## Static permittivity, Young's modulus and transverse speed of sound for a set of crystals of 5 elements

Calculations with PBEsol in the unnamed code give the static permittivity, Young's modulus and transverse speed of sound for each of the 7 crystals of 5 elements in the table.

| crystal | structure | static relative permittivity | Young's modulus (GPa) | transverse speed of sound (km/s) |
|---|---|---|---|---|
| TiSiGeSnO8 | P1 | 6 | 27.10 | 2.08 |
| Li2MgSiSe3S | Cm | 7 | 41.14 | 2.22 |
| Li2AlInSeS3 | P1 | 8 | 46.55 | 2.37 |
| MgZnGaAgS4 | I-4 | 9 | 62.72 | 2.43 |
| Cs2LiGaH4F2 | C2/m | 9 | 32.82 | 1.80 |
| ScZn2Al2InO8 | C2/m | 12 | 210.03 | 3.96 |
| MgZn3SiSnO8 | R3m | 14 | 146.96 | 3.12 |

The static permittivity ranges from 6 for TiSiGeSnO8 to 14 for MgZn3SiSnO8. The static permittivity mostly follows the Young's modulus: crystals with a higher Young's modulus generally show a higher static permittivity. The trend does not hold for Li2AlInSeS3 and Cs2LiGaH4F2. Although Li2AlInSeS3 has the higher Young's modulus, 46.55 GPa compared with 32.82 GPa, its static permittivity of 8 is lower than that of Cs2LiGaH4F2, 9. The 3 crystals that contain zinc have a mean static permittivity of 12. For the others, the mean is 8.